The table lists Young's modulus, transverse speed of sound and mean nearest-neighbour distance for 17 crystals of three elements, calculated with PET-OMat-S in UPET 0.3.1.

```
crystal          structure  Young's modulus (GPa)  transverse speed of sound (km/s)  mean nearest-neighbour distance (Å)
Co2SiGe3             Pn-3m                    123                              2.58                               2.4204
Zr4CN3               Pm-3m                    370                              4.60                               2.3119
LiNiP                 Pnma                    139                              3.56                               2.3540
NaTaO3    cubic perovskite                    276                              4.06                               2.1546
ScGa5N6                 Cm                    220                              4.00                               1.9749
Mn2TeS                R-3m                     83                              2.40                               2.6023
NbW7C8               Fm-3m                    469                              3.54                               2.1866
CaZn3Pd2              Cmmm                     98                              2.32                               2.6756
Co2AgIr             P4/mmm                    182                              2.33                               2.6563
Y2InN3                C2/m                    204                              3.51                               2.4089
Ga2Ni9Ge             P-3m1                    206                              2.95                               2.5196
InCu4Bi              F-43m                     54                              1.41                               2.7384
VNi4Mo                Pmmn                    246                              3.25                               2.5265
Y2In3N5             I4/mmm                    239                              3.68                               2.3174
LiAlS2               I-42d                     61                              3.45                               2.3176
Hf2NbC3               Immm                    430                              4.00                               2.2884
CaCuBi                Pnma                     59                              1.79                               2.8843
```

The transverse speed of sound is mostly lower where the mean nearest-neighbour distance is larger. Compare Zr4CN3 with ScGa5N6. With 2.3119 Å, Zr4CN3 has the larger mean nearest-neighbour distance (against 1.9749 Å), yet its transverse speed of sound of 4.60 km/s is higher than the 4.00 km/s of ScGa5N6. The highest transverse speed of sound belongs to Zr4CN3 (4.60 km/s), the lowest to InCu4Bi (1.41 km/s).